## Computed maximum gap near the Fermi level and change in volume per atom of point defects in crystals that contain aluminium

Values of maximum gap near the Fermi level and change in volume per atom were calculated for 6 point defects in crystals that contain aluminium using PBEsol in VASP 6.6.1 and are tabulated here.

\begin{tabular}{lrrrr}
\hline
crystal & crystal structure & defect & max. gap near the Fermi level (eV) & change in volume (\%) \\
\hline
AlGaO3 & C2/m & 8.33\% Cl & 2.439 & 10.2 \\
MgAl2C2 & P-3m1 & 16.7\% P & 1.569 & 9.0 \\
AlGa2N3 & Cm & 16.7\% C & 1.358 & 2.0 \\
GaAlAs2 & P3m1 & Mg-doped, cell of 32 atoms & 0.831 & 0.8 \\
ScAl2N3 & Immm & B-doped, cell of 30 atoms & 1.380 & 0.5 \\
AlSb & wurtzite & Te-doped, −0.75\% biaxial strain in the (0001) plane, cell of 36 atoms & 0.988 & -0.5 \\
\hline
\end{tabular}

At 10.2 %, the change in volume per atom of AlGaO3 with 8.33% Cl is the largest in the set. The change in volume per atom of Te-doped AlSb, -0.5 %, is the smallest. In general, a larger change in volume per atom goes with a larger maximum gap near the Fermi level in this table. The tendency does not hold for AlGa2N3 with 16.7% C and B-doped ScAl2N3. Although AlGa2N3 with 16.7% C has a larger change in volume per atom (2.0 % against 0.5 %), its maximum gap near the Fermi level is smaller (1.358 eV against 1.380 eV).